### Formation energy and mean nearest-neighbour distance across crystals of space group P2_1/m

Here we report the formation energy and mean nearest-neighbour distance for 14 crystals of space group P2_1/m, all calculated with PBE using GPAW 26.7.0.

| crystal | formation energy (eV/atom) | mean nearest-neighbour distance (Å) |
|---|---|---|
| Si3C | 0.6420 | 2.00 |
| Si2GeSb4 | 0.3206 | 2.66 |
| SiGe2P4 | 0.1805 | 2.31 |
| Ge2SnN4 | 0.1499 | 1.89 |
| TiW | -0.0158 | 2.72 |
| BaNaLi4Si2 | -0.1551 | 2.80 |
| Sb2Se3 | -0.2404 | 2.75 |
| Co2SiGe | -0.3485 | 2.31 |
| Ru2SiGe | -0.3728 | 2.47 |
| AlAu | -0.4076 | 2.62 |
| Pd2SiGe | -0.4888 | 2.48 |
| Ta2Se3 | -0.7402 | 2.59 |
| HfTiB2 | -0.7417 | 2.14 |
| Zr2HfN3 | -1.7423 | 2.27 |

In these data, the mean nearest-neighbour distance does not follow the formation energy in any clear way. BaNaLi4Si2 has the largest mean nearest-neighbour distance in the table, at 2.80 Å, and Ge2SnN4 has the smallest, at 1.89 Å.